# Point defects in crystals that contain cobalt: distance to the site's neighbours and change in volume per atom from calculations

Let's start with the table. It holds the distance to the site's neighbours and change in volume per atom of 8 point defects in crystals that contain cobalt, all computed with MACE-MPA-0 in MACE.

```json
[
  {"crystal": "Y2CoAgSb2", "crystal structure": "R3m", "defect": "25% Pt", "mean distance to neighbours (Å)": 2.856, "change in volume (%)": -0.82},
  {"crystal": "NaCoO2", "crystal structure": "P6_3/mmc", "defect": "25% Pb", "mean distance to neighbours (Å)": 2.807, "change in volume (%)": 9.09},
  {"crystal": "MnCoSb", "crystal structure": "half-Heusler", "defect": "Ag-doped, cell of 24 atoms", "mean distance to neighbours (Å)": 2.747, "change in volume (%)": 3.71},
  {"crystal": "AlCo", "crystal structure": "R-3m", "defect": "Ru-doped, cell of 32 atoms", "mean distance to neighbours (Å)": 2.630, "change in volume (%)": 0.92},
  {"crystal": "Co", "crystal structure": "hcp", "defect": "6.25% Ag, −1.2% biaxial strain in the (0001) plane", "mean distance to neighbours (Å)": 2.539, "change in volume (%)": 2.49},
  {"crystal": "CoNiSi4", "crystal structure": "Pmmn", "defect": "Pd-doped, cell of 24 atoms", "mean distance to neighbours (Å)": 2.487, "change in volume (%)": 3.01},
  {"crystal": "MnGaCo2", "crystal structure": "Heusler", "defect": "Al-doped, cell of 32 atoms", "mean distance to neighbours (Å)": 2.475, "change in volume (%)": -0.14},
  {"crystal": "Co3NiSi8", "crystal structure": "Pm-3m", "defect": "Al-doped, cell of 24 atoms", "mean distance to neighbours (Å)": 2.395, "change in volume (%)": 0.78}
]
```

The change in volume per atom spans from -0.82 % for Y2CoAgSb2 with 25% Pt up to 9.09 % for NaCoO2 with 25% Pb. Knowing the change in volume per atom of a crystal here doesn't let you guess its distance to the site's neighbours. There is no clear pattern between them.